What follows are 7 crystals that contain cadmium with their volume per atom, elastic constant C11 and density. Every value comes from our own PET-MAD-S 1.6 calculations in UPET 0.3.1.

```
crystal     structure  volume per atom (Å³)  C11 (GPa)  density (g/cm³)
Al3Cd           P-6m2                 17.57        118              4.6
Ca2CdSe2F2      P-4m2                 20.05        117              4.6
CdHgS2         P4/mmm                 20.68        113              7.6
MgZnCd4S6        P3m1                 23.94         84              4.2
CaCd2SbP         P3m1                 25.53         93              5.4
CdSnTeSe          R3m                 27.85         62              6.5
Sr4CdHgGe2       R-3m                 30.09         68              5.6
```

Crystals with a higher elastic constant C11 tend to have a smaller volume per atom, though this is a tendency and not a strict rule. An exception to watch for is CaCd2SbP. Its elastic constant C11 of 93 GPa is above the 84 GPa of MgZnCd4S6, and still its volume per atom (25.53 Å³) is larger than that of MgZnCd4S6 (23.94 Å³).